**Results: maximum zone-centre phonon frequency without LO shift, volume per atom and transverse speed of sound of crystals of space group Cm**

The values of maximum zone-centre phonon frequency without LO shift, volume per atom and transverse speed of sound shown here for 18 crystals of space group Cm come from PBEsol calculations carried out in VASP.

```
crystal       max. phonon at Γ, no LO shift (cm⁻¹)  volume per atom (Å³)  transverse speed of sound (km/s)
Al3InN4                                      727.9                  11.6                              4.59
Sc2SiGeO7                                   1072.3                  11.9                              3.93
YScIn2N4                                     574.3                  12.7                              3.90
Sc2SiSnO7                                   1049.4                  12.9                              3.49
MgZnCdO3                                     537.4                  13.2                              2.43
Al2GaPN2                                     673.1                  13.4                              4.59
Al2GaP2N                                     629.8                  16.5                              4.22
Zn5SeS4                                      332.8                  19.8                              2.73
Al2GaSbP2                                    433.7                  22.9                              3.29
Ga5SbAs4                                     260.5                  23.8                              2.72
Al3SbAsP                                     413.1                  24.0                              3.22
Ga3In2As5                                    255.1                  24.8                              2.53
Cu2HgSiTe3S                                  438.8                  25.0                              1.92
Ga5InSb3As3                                  251.7                  26.4                              2.41
Al3GaSb3P                                    403.2                  26.7                              2.76
Na2CdSnSe3S                                  319.6                  29.2                              1.11
Cs2Ge2Br3Cl3                                 245.6                  31.9                              1.58
CaMg2CdTe4                                   258.2                  35.9                              1.29
```

Crystals with a higher transverse speed of sound mostly show a smaller volume per atom, with some exceptions. Comparing Al3SbAsP and MgZnCdO3 shows an exception. The transverse speed of sound is higher for Al3SbAsP (3.22 km/s) than for MgZnCdO3 (2.43 km/s). The volume per atom, however, is larger for Al3SbAsP (24.0 Å³) than for MgZnCdO3 (13.2 Å³). Likewise, Al2GaPN2 and YScIn2N4 do not follow the trend. The transverse speed of sound of Al2GaPN2 is higher, at 4.59 km/s against 3.90 km/s for YScIn2N4, yet the volume per atom of Al2GaPN2, 13.4 Å³, is larger than that of YScIn2N4, 12.7 Å³. The transverse speed of sound of MgZnCdO3 and of Ga5InSb3As3 is nearly identical, at 2.43 km/s and 2.41 km/s, yet the volume per atom is 13.2 Å³ for MgZnCdO3 and 26.4 Å³ for Ga5InSb3As3.